### Gap between filled and empty levels and maximum atomic spin moment: point defects in crystals that contain calcium

Each of the 6 point defects in crystals that contain calcium in this table has its gap between filled and empty levels and maximum atomic spin moment given, calculated with HSEsol in VASP. Structure relaxation was done separately, with r2SCAN.

| crystal | crystal structure | defect | gap between filled and empty levels (eV) | max. spin moment of an atom (μB) |
|---|---|---|---|---|
| Ca2Mg4Bi3As | P3m1 | Bi vacancy (site 3 of 3), cell of 29 atoms | 0.000 | 0.03 |
| SrCaTi2O6 | I-42m | Bi-doped, cell of 40 atoms | 0.000 | 0.14 |
| CaSO4 | Cmcm | Ca vacancy, cell of 47 atoms | 0.087 | 0.26 |
| CaMg3H8 | Immm | H vacancy (next to 1 Ca, 1 H and 2 Mg), cell of 23 atoms | 0.692 | 0.14 |
| Ca2NbBiO6 | Amm2 | W-doped, cell of 40 atoms | 1.910 | 0.69 |
| CaCrF4 | I4/mcm | F vacancy, cell of 23 atoms | 1.947 | 4.08 |

Crystals with a larger maximum atomic spin moment mostly have a larger gap between filled and empty levels too. The Ca vacancy in CaSO4 and the H vacancy in CaMg3H8 go against this. The Ca vacancy in CaSO4 has the larger maximum atomic spin moment, 0.26 μB to 0.14 μB, while its gap between filled and empty levels of 0.087 eV is smaller than the 0.692 eV of the H vacancy in CaMg3H8.